This table contains calculated density and mean nearest-neighbour distance for 10 crystals that contain niobium. Method: optB88-vdW. Code: CP2K 2026.2.

| crystal | structure | density (g/cm³) | mean nearest-neighbour distance (Å) |
|---|---|---|---|
| NbWTe2Se2 | P3m1 | 7.6 | 2.67 |
| NbSiC2 | P-4m2 | 4.8 | 1.98 |
| TaNb2C3 | Amm2 | 9.5 | 2.27 |
| NbPd2 | Immm | 10.6 | 2.81 |
| NbRe3Se3S5 | P3m1 | 7.3 | 2.48 |
| Ta3Nb2Si2C3 | Imm2 | 10.0 | 2.29 |
| TaNb2P3 | Amm2 | 7.8 | 2.55 |
| Nb4TeSe4S3 | P3m1 | 5.6 | 2.60 |
| NbMoSe3S | P3m1 | 5.9 | 2.55 |
| TaNbW2S8 | P1 | 6.6 | 2.44 |

NbPd2 has the highest density in the table, 10.6 g/cm³. The lowest is that of NbSiC2, 4.8 g/cm³. No trend linking mean nearest-neighbour distance to density is evident in the data.